UPET 0.3.1 calculations with PET-OMAD-S gave the volume per atom and formation energy of the 20 crystals that contain zinc tabulated below. The formula, not the calculation, gives the mean atomic mass.

\begin{tabular}{lrrr}
\hline
crystal & volume per atom (Å³) & mean atomic mass (u) & formation energy (eV/atom) \\
\hline
ZnGa2SnN4 (Pm) & 12.40 & 47 & -0.3005 \\
ZnBe3Se4 (P3m1) & 18.26 & 51 & -0.7420 \\
Mg3ZnAg2 (P6\_3/mmc) & 18.65 & 59 & 0.0590 \\
Zn4SeS3 (P3m1) & 19.98 & 55 & -0.7809 \\
Na2Zn2SiSe (P4mm) & 20.39 & 47 & -0.3428 \\
MgZn5As4 (P-42m) & 20.46 & 65 & -0.0226 \\
Zn3Te2S (I4/mmm) & 20.84 & 81 & -0.2455 \\
Zn2CdHgS4 (P3m1) & 22.01 & 72 & -0.5865 \\
Mg2Zn3Hg3S8 (P3m1) & 22.25 & 69 & -0.7090 \\
Zn2Cd3HgS6 (Cm) & 22.87 & 72 & -0.6033 \\
ZnTe (NiAs type) & 22.95 & 96 & -0.1438 \\
ZnHg2SeS2 (P1) & 24.11 & 102 & -0.3746 \\
Zn2CdSe3 (I-4m2) & 24.18 & 80 & -0.6267 \\
ZnCdHgSe3 (Cm) & 26.24 & 103 & -0.4710 \\
ZnCd7TeSe3S4 (Pm) & 26.32 & 84 & -0.5780 \\
Y4MgZnSe8 (F-43m) & 26.75 & 77 & -1.5988 \\
ZnHg2PbSe4 (R3m) & 29.03 & 124 & -0.3089 \\
MgZnTe2 (R3m) & 30.60 & 86 & -0.5949 \\
Mg2ZnPbTe4 (Cm) & 32.32 & 104 & -0.5127 \\
Zn2Cd3Hg5Te10 (P1) & 33.07 & 137 & -0.2550 \\
\hline
\end{tabular}

Zn2Cd3Hg5Te10 has the largest volume per atom in the table (33.07 Å³), ZnGa2SnN4 the smallest volume per atom (12.40 Å³). Mean atomic mass and volume per atom tend to rise together: a higher mean atomic mass mostly means a larger volume per atom. ZnTe is an exception: its mean atomic mass is higher than that of Y4MgZnSe8 (96 u against 77 u), yet its volume per atom is smaller (22.95 Å³ against 26.75 Å³). The volume per atom averages 27.68 Å³ among the 6 crystals that contain tellurium and 21.97 Å³ among the others.